Below, band gap, density, mean nearest-neighbour distance and formation energy for 12 crystals that contain tellurium. All of it was calculated in VASP 6.6.1 at the PBE level.

| crystal | structure | band gap (eV) | density (g/cm³) | mean nearest-neighbour distance (Å) | formation energy (eV/atom) |
|---|---|---|---|---|---|
| AlAuTe2 | I4/mcm | 0.00 | 7.50 | 2.7954 | 0.040 |
| Zn5Pb2Te6S | R3m | 0.00 | 5.68 | 2.7017 | −0.382 |
| YTe | WC type | 0.00 | 6.07 | 3.1187 | −1.301 |
| Sn5Te4S | I4/mmm | 0.00 | 6.01 | 3.0657 | −0.279 |
| W2SiGeTe8 | Pmmm | 0.00 | 7.06 | 2.7077 | 0.295 |
| Ge2BiSb3Te8 | Cm | 0.00 | 6.62 | 2.9887 | 0.000 |
| TiTe | zinc blende | 0.00 | 4.49 | 2.7613 | −0.152 |
| Ge6Te3Se2S | C2 | 0.25 | 5.44 | 2.6679 | −0.134 |
| Cd10TeSe8S | C222 | 0.50 | 5.30 | 2.6661 | −0.602 |
| SnPb4Te4Se | R3m | 0.57 | 7.55 | 3.2013 | −0.411 |
| ZnPb3Te3Se | R3m | 0.63 | 5.92 | 2.8864 | −0.325 |
| Zn3TeSeS | Cm | 0.97 | 4.97 | 2.4378 | −0.629 |

A larger mean nearest-neighbour distance usually comes with a higher density here, with some exceptions. Take YTe and AlAuTe2: the mean nearest-neighbour distance is larger for YTe (3.1187 Å against 2.7954 Å), but the density is lower (6.07 g/cm³ against 7.50 g/cm³). The mean nearest-neighbour distance barely separates Zn5Pb2Te6S (2.7017 Å) from W2SiGeTe8 (2.7077 Å). The density does: 5.68 g/cm³ against 7.06 g/cm³.